Computed effective electron mass, band gap and formation energy for a set of crystals of four elements

Using VASP at the r2SCAN+rVV10 level, the effective electron mass, band gap and formation energy were computed for 8 crystals of four elements, and the table below reports them. The mean atomic mass is not a calculated result. It follows directly from the chemical formula.

| crystal | structure | electron mass (mₑ) | band gap (eV) | mean atomic mass (u) | formation energy (eV/atom) |
|---|---|---|---|---|---|
| GeBiSb3Se7 | P3m1 | 0.2 | 0.314 | 99.97 | −0.289 |
| Ge2BiSbS5 | P3m1 | 0.3 | 0.654 | 70.70 | −0.314 |
| MgCd2Pb3O6 | Imm2 | 0.4 | 0.579 | 80.56 | −1.328 |
| AlB2PN2 | Amm2 | 0.4 | 1.127 | 17.93 | −0.578 |
| Ba2TiPbO6 | P4mm | 0.4 | 1.445 | 62.57 | −2.770 |
| MgHfGe2O5 | P3m1 | 0.7 | 1.222 | 47.56 | −2.158 |
| PtSn2Se3S3 | Cm | 0.7 | 1.143 | 85.07 | −0.499 |
| YPbPI2 | P-6m2 | 1.1 | 0.904 | 116.18 | −0.754 |

Looking at the band gap column, Ba2TiPbO6 stands at the top with 1.445 eV, whereas GeBiSb3Se7, at 0.314 eV, has the smallest band gap of the table. In general, a higher formation energy goes along with a smaller band gap in these crystals, with some exceptions. The tendency does not hold for PtSn2Se3S3 and MgCd2Pb3O6. Here the crystal with the higher formation energy is PtSn2Se3S3 (−0.499 eV/atom against −1.328 eV/atom), but the band gap of PtSn2Se3S3 (1.143 eV) is larger than that of MgCd2Pb3O6 (0.579 eV).